Calculations with GPAW 26.7.0 at the PBEsol level supply the maximum gap near the Fermi level and maximum shift of a host atom of the 19 copper interstitials assembled in the table.

| crystal | crystal structure | defect | max. gap near the Fermi level (eV) | max. shift of a host atom (Å) |
|---|---|---|---|---|
| AlGa4As5 | Imm2 | Cu interstitial, cell of 31 atoms | 0.5 | 0.13 |
| Ge3N4 | I-43d | Cu interstitial, cell of 29 atoms | 1.9 | 0.39 |
| NaCl | rock salt | Cu interstitial, cell of 33 atoms | 2.8 | 0.32 |
| B4AsP3 | Amm2 | Cu interstitial, cell of 33 atoms | 1.0 | 0.11 |
| SiC | P6_3mc | Cu interstitial, cell of 33 atoms | 2.0 | 0.11 |
| InBiS3 | P2_1/m | Cu interstitial, cell of 31 atoms | 1.0 | 0.53 |
| ZnGeP2 | I-42d | Cu interstitial, cell of 33 atoms | 0.6 | 0.09 |
| Si2GeN4 | P2_1/m | Cu interstitial, cell of 29 atoms | 1.9 | 0.13 |
| CaBr2 | P4_2/mnm | Cu interstitial, cell of 25 atoms | 1.6 | 0.21 |
| AlCuSe2 | I-42d | Cu interstitial, cell of 33 atoms | 0.7 | 0.35 |
| InAlN2 | P3m1 | Cu interstitial, cell of 37 atoms | 0.2 | 0.15 |
| CdTe | wurtzite | Cu interstitial, cell of 37 atoms | 0.6 | 0.08 |
| SiGe5N8 | Pm | Cu interstitial, cell of 29 atoms | 1.6 | 0.48 |
| NaInSe2 | R-3m | Cu interstitial, cell of 29 atoms | 0.8 | 0.68 |
| KCu3O2 | R-3m | Cu interstitial, cell of 25 atoms | 1.0 | 2.19 |
| InTlS2 | R-3m | Cu interstitial, cell of 29 atoms | 0.3 | 0.70 |
| Ga2BiSe4 | P4/nnc | Cu interstitial, cell of 29 atoms | 0.9 | 0.14 |
| TaNbO5 | Immm | Cu interstitial, cell of 29 atoms | 0.5 | 0.61 |
| Al3Ga2InAs6 | Pm | Cu interstitial, cell of 25 atoms | 0.5 | 0.18 |

Of the crystals in the table, the Cu interstitial in NaCl has the largest maximum gap near the Fermi level, at 2.8 eV, while the Cu interstitial in InAlN2 has the smallest, at 0.2 eV. Across the table, the maximum shift of a host atom and the maximum gap near the Fermi level appear largely unrelated. The 3 crystals that contain silicon have a mean maximum gap near the Fermi level of 1.8 eV, compared with 0.9 eV for the remainder.